**Table of electron affinity, mean nearest-neighbour distance and band gap for films that contain oxygen**

For 6 films that contain oxygen, we calculated the electron affinity, mean nearest-neighbour distance and band gap with PBE, running VASP. Here is what came out.

| crystal | crystal structure | film | electron affinity (eV) | mean nearest-neighbour distance (Å) | band gap (eV) |
|---|---|---|---|---|---|
| ScTaO4(100) | Cmmm | 13.4 Å | 5.8 | 1.933 | 0.970 |
| SnCO4(100) | I-4 | 4.8 Å | 5.7 | 1.506 | 1.983 |
| CdSnO3(001) | Pnma | 5.6 Å | 5.4 | 2.085 | 0.842 |
| SiO2(001) | – | 7 Å, O at the surface | 4.5 | 1.589 | 3.536 |
| ZrO2(001) | P4_2/mnm | 8.2 Å | 2.2 | 2.020 | 2.981 |
| MgO(001) | rock salt | 12.7 Å | 1.6 | 2.117 | 3.603 |

At the top end of the band gap column is MgO(001) (3.603 eV), and at the bottom end is CdSnO3(001) (0.842 eV). Where the band gap is larger, the electron affinity is usually smaller. A case that breaks the pattern is ScTaO4(100) next to CdSnO3(001). Its band gap is larger, 0.970 eV compared with 0.842 eV, and still its electron affinity is larger, 5.8 eV compared with 5.4 eV. Compare SiO2(001) and MgO(001). Their band gap values, 3.536 eV and 3.603 eV, are nearly equal, whereas their electron affinity values, 4.5 eV and 1.6 eV, are clearly apart.